Each row of the table corresponds to one of 7 crystals that contain antimony and gives its formation energy, minimum direct gap, density and volume per atom. The values were calculated with PBE using VASP. The calculations say nothing about whether each of these crystals can be made, and a number of them exist only on paper.

| crystal | formation energy (eV/atom) | minimum direct gap (eV) | density (g/cm³) | volume per atom (Å³) |
|---|---|---|---|---|
| K5Sr2Sb3 (I4/mmm) | -0.6131 | 0.481 | 2.9 | 42.74 |
| KAg2SbS4 (I-42m) | -0.3814 | 1.130 | 3.9 | 26.59 |
| Ba2NaLiSb2 (P-62m) | -0.8754 | 0.719 | 4.4 | 34.39 |
| SiSb2O5 (Cmc2_1) | -1.8350 | 2.661 | 5.2 | 13.99 |
| Zr2CuSbO6 (P4/mmm) | -1.9956 | 0.663 | 5.6 | 13.85 |
| AlSbO3 (R-3c) | -1.9508 | 1.891 | 6.1 | 10.74 |
| PbSb2O6 (R-3m) | -1.3664 | 2.227 | 7.5 | 13.50 |

Of all entries, K5Sr2Sb3 has the largest volume per atom, at 42.74 Å³, while AlSbO3 has the smallest volume per atom, at 10.74 Å³. Looking at the density and the volume per atom side by side, one tends to fall as the other rises: a higher density mostly comes with a smaller volume per atom. One departure from this trend is Ba2NaLiSb2: its density of 4.4 g/cm³ is higher than that of KAg2SbS4 (3.9 g/cm³), yet its volume per atom, 34.39 Å³, is larger than the 26.59 Å³ of KAg2SbS4. The higher density of Ba2NaLiSb2 despite its larger volume per atom comes down to atomic mass alone. Its atoms weigh 91 u on average, compared with 63 u for KAg2SbS4, and because density is mean atomic mass over volume per atom, the heavier atoms outweigh the extra room. Splitting the table into the 4 crystals that contain oxygen and all others gives mean volumes per atom of 13.02 Å³ and 34.57 Å³, respectively.